**Data on band gap, density and effective electron mass for crystals that contain sulfur**

This table gives the band gap, density and effective electron mass of 14 crystals that contain sulfur. Every value was computed with r2SCAN+D3(BJ) using VASP 6.6.1.

| crystal | band gap (eV) | density (g/cm³) | electron mass (mₑ) |
|---|---|---|---|
| NbS2Cl2 (C2/m) | 1.670 | 3.526 | 1.90 |
| Mo2Se3S (P3m1) | 0.849 | 6.452 | 0.70 |
| HfSn2SeS5 (Cm) | 0.975 | 5.139 | 0.70 |
| Mo4Se7S (P3m1) | 0.691 | 6.665 | 0.67 |
| WMoSe2S2 (P-6m2) | 0.571 | 7.253 | 0.59 |
| Al8Se5S3 (P3m1) | 1.525 | 3.104 | 0.54 |
| BiSbS4 (Cm) | 1.268 | 5.332 | 0.53 |
| Sn4SeS7 (P3m1) | 0.968 | 4.607 | 0.39 |
| Sr4Se3S (Pm-3m) | 2.669 | 4.345 | 0.39 |
| Sb4Te2SeS3 (Pm) | 0.540 | 5.387 | 0.27 |
| In3TeSeS (Cm) | 0.907 | 5.169 | 0.16 |
| In2SeS (P3m1) | 1.031 | 5.044 | 0.16 |
| In8Se5S3 (P3m1) | 0.967 | 5.146 | 0.15 |
| In8Te2Se3S3 (Cm) | 0.826 | 5.205 | 0.13 |

In general, a larger band gap goes with a lower density in this table. Consider BiSbS4 and Sn4SeS7. Although the band gap of BiSbS4 is larger (1.268 eV against 0.968 eV), its density is higher: 5.332 g/cm³ against 4.607 g/cm³.